Calculated density and net spin moment per atom of crystals that contain oxygen

The entries in the table are the density and net spin moment per atom of 13 crystals that contain oxygen, computed with rev-vdW-DF2 in VASP. The mean atomic mass in the table is not a result of the calculations but follows directly from the chemical formula.

```
crystal     structure  mean atomic mass (u)  density (g/cm³)  net moment per atom (μB)
NiH2O2           P3m1                    19            3.801                     0.400
Cr4Se3Cl4O       Pmm2                    50            4.164                     1.003
CuSnO2           Pmm2                    54            5.517                     0.074
Cr2SeCl2O        Pmm2                    45            4.022                     1.000
Ba2CdOsO6       Fm-3m                    67            7.657                     0.200
Re2Cl5O4           P1                    56            4.244                     0.091
MnSeO4           Ama2                    33            4.208                     0.500
CdNiO4           Amm2                    39            6.069                     0.043
Cr4S3Cl4O        Pmm2                    38            3.368                     1.000
HfMnBr2O2        Pmm2                    71            5.801                     0.000
La2AlFeO6        Pmmm                    46            6.880                     0.203
CdNiGe2O4          Cm                    48            6.383                     0.186
CuO2             Fmmm                    32            4.187                     0.294
```

If the crystals are compared in pairs, the one with the larger net spin moment per atom mostly has the lower density. Ba2CdOsO6 and HfMnBr2O2 show that the rule can fail. The net spin moment per atom is larger for Ba2CdOsO6 (0.200 μB) than for HfMnBr2O2 (0.000 μB), whereas the density is higher for Ba2CdOsO6 (7.657 g/cm³) than for HfMnBr2O2 (5.801 g/cm³). Averaged over the 3 crystals that contain chromium, the net spin moment per atom is 1.001 μB. For the remaining crystals the mean is 0.199 μB.